This table gives calculated values, not measured ones: the formation energies of 6 crystals of two elements, obtained with PBEsol in the unnamed code. The formula alone fixes the mean atomic mass, so this column is not a calculated result.

```
crystal,mean atomic mass (u),formation energy (eV/atom)
HfO2 (cotunnite),70,-3.474
ZrO2 (cotunnite),41,-3.454
KF (CsCl type),29,-2.634
CaO (CsCl type),28,-2.582
LiCl (CsCl type),21,-1.616
AlH3 (R-3c),8,-0.031
```

Ranked by formation energy, the crystals appear in precisely the opposite order to their ranking by mean atomic mass. The highest formation energy belongs to AlH3 (−0.031 eV/atom), the lowest to HfO2 (−3.474 eV/atom). For HfO2 and ZrO2, the mean atomic mass differs clearly (70 u and 41 u), although the formation energy is nearly the same (−3.474 eV/atom and −3.454 eV/atom).